## Calculated band gaps for crystals that contain oxygen

Here we compare band gaps for 12 crystals that contain oxygen. The values come from calculations with PBE, run in FLEUR. The structures were relaxed beforehand with r2SCAN, a different method. One column is different. The mean atomic mass comes from the formula, not from the calculations.

```
crystal     structure  band gap (eV)  mean atomic mass (u)
Al2O3            C2/m            4.8                 20.39
SrHfO3         I4/mcm            4.2                 62.82
LuAlO3       P6_3/mmc            3.5                 49.99
BaSrZr2O6      P4/mmm            3.3                 50.34
HfSnO4         P2_1/c            2.7                 60.20
HfSnO4       I4_1/amd            2.6                 60.20
BaCaTi2O6      P4/mmm            1.9                 36.91
NaSn2BiO6        P4mm            1.3                 56.54
HfSiGePbO8        P-1            1.3                 51.20
TiO2         fluorite            1.1                 26.62
In2O3            Pnma            0.4                 55.53
Hf2NbO6         P-3m1            0.0                 60.65
```

Knowing the band gap of a crystal here does not help predict its mean atomic mass. Of all the crystals here, Al2O3 has the largest band gap. Its value is 4.8 eV. The smallest band gap is that of Hf2NbO6, 0.0 eV.

Calculations of this kind do not show whether all of these crystals can be made. Some exist only on paper.